### The mean nearest-neighbour distance, maximum zone-centre phonon frequency without LO shift, shear modulus and bulk modulus of crystals of four elements

The table below lists the mean nearest-neighbour distance, maximum zone-centre phonon frequency without LO shift, shear modulus and bulk modulus of 12 crystals of four elements, all calculated with SevenNet-0 in SevenNet.

| crystal | mean nearest-neighbour distance (Å) | max. phonon at Γ, no LO shift (cm⁻¹) | shear modulus (GPa) | bulk modulus (GPa) |
|---|---|---|---|---|
| TiTaSiGe (Pm) | 2.55 | 338.79 | 46 | 146.1 |
| Cd5TeSe2S2 (I-4m2) | 2.65 | 241.16 | 13 | 43.5 |
| Ba2InAgO4 (P4/mmm) | 2.27 | 572.66 | 23 | 71.3 |
| ZnIn4HgO8 (F-43m) | 2.16 | 561.66 | 40 | 125.7 |
| PrYO2F2 (R3m) | 2.37 | 439.66 | 54 | 117.2 |
| TiMo2CN2 (P-6m2) | 2.18 | 588.93 | 99 | 309.1 |
| BaSrPb2O6 (Cmmm) | 2.30 | 549.54 | 50 | 100.6 |
| La4InSi4Sn (P4/m) | 2.82 | 353.37 | 22 | 60.0 |
| LiMgAlF6 (P-31c) | 1.88 | 629.62 | 49 | 79.6 |
| ScInCu2O4 (C2/m) | 1.93 | 660.85 | 32 | 127.7 |
| YAgSO (R3m) | 2.45 | 322.92 | 18 | 72.6 |
| BaSrIn2O5 (Cc) | 2.22 | 601.14 | 41 | 95.6 |

Of all the crystals in the table, La4InSi4Sn has the largest mean nearest-neighbour distance, 2.82 Å, and LiMgAlF6 the smallest, 1.88 Å. Crystals with a higher maximum zone-centre phonon frequency without LO shift tend to have a smaller mean nearest-neighbour distance, though the rule is not without exceptions. The tendency does not hold for La4InSi4Sn and YAgSO. Here the crystal with the higher maximum zone-centre phonon frequency without LO shift, La4InSi4Sn (353.37 cm⁻¹ against 322.92 cm⁻¹), has the larger mean nearest-neighbour distance: 2.82 Å against 2.45 Å.